Memo on density of states near the Fermi level, defect formation energy and maximum shift of a host atom of point defects in crystals that contain tellurium

The density of states near the Fermi level, defect formation energy and maximum shift of a host atom of 16 point defects in crystals that contain tellurium are tabulated below. I obtained them from calculations with PBE+D3(BJ), carried out in VASP.

```
crystal,crystal structure,defect,DOS within 0.4 eV of the Fermi level (states/eV per atom),defect formation energy (eV),max. shift of a host atom (Å)
NiPtTe2,R3m,"Te interstitial, cell of 29 atoms",0.498,0.913,2.26
In3Te4,R-3m,"Te interstitial, cell of 29 atoms",0.337,1.754,0.63
HfTeS,P-6m2,"Te vacancy, cell of 23 atoms",0.563,1.928,0.47
P4Te3,R-3m,"Te-on-P antisite (3-fold site), cell of 28 atoms",0.318,0.417,0.44
HfSnTe3S,Pm,"Te vacancy (site 3 of 3), cell of 23 atoms",0.318,0.914,0.32
ZrHfTeS3,P3m1,"Zr vacancy, cell of 23 atoms",0.208,4.869,0.32
TaMo3Te3S5,Pm,"S vacancy (site 4 of 5), cell of 23 atoms",0.289,3.065,0.24
Sn2TeSeS2,P3m1,"S-on-Sn antisite (next to 3 Se and 3 Te), −0.75% biaxial strain in the (0001) plane, cell of 24 atoms",0.239,1.218,0.17
Hf2TeSe2S,P3m1,"S-on-Hf antisite (next to 3 Se and 3 Te), cell of 24 atoms",0.170,3.989,0.16
Pt2TeSe3,P-3m1,"Se vacancy (site 2 of 3), cell of 35 atoms",0.357,2.080,0.13
TiMo3Te4S4,P3m1,"Te-on-S antisite (site 1 of 4), cell of 36 atoms",0.373,0.742,0.13
HfTiTe4,P-3m1,"Te vacancy (next to 3 Hf), cell of 23 atoms",0.516,3.278,0.08
TiTaTe4,P-3m1,"Te vacancy (next to 3 Ti), cell of 23 atoms",0.696,2.940,0.08
NbTeSe,P-6m2,"Nb vacancy (next to 6 Te), cell of 23 atoms",0.621,2.345,0.08
BiSb3Te6,Cm,"Bi-on-Sb antisite (site 3 of 3), cell of 30 atoms",0.184,-0.233,0.07
TaMoTeS3,P3m1,"S vacancy (site 3 of 3), cell of 23 atoms",0.588,3.550,0.05
```

I see no clear relation between maximum shift of a host atom and defect formation energy in this table. The defect energies apply to neutral defects and to atoms exchanged with the pure elements.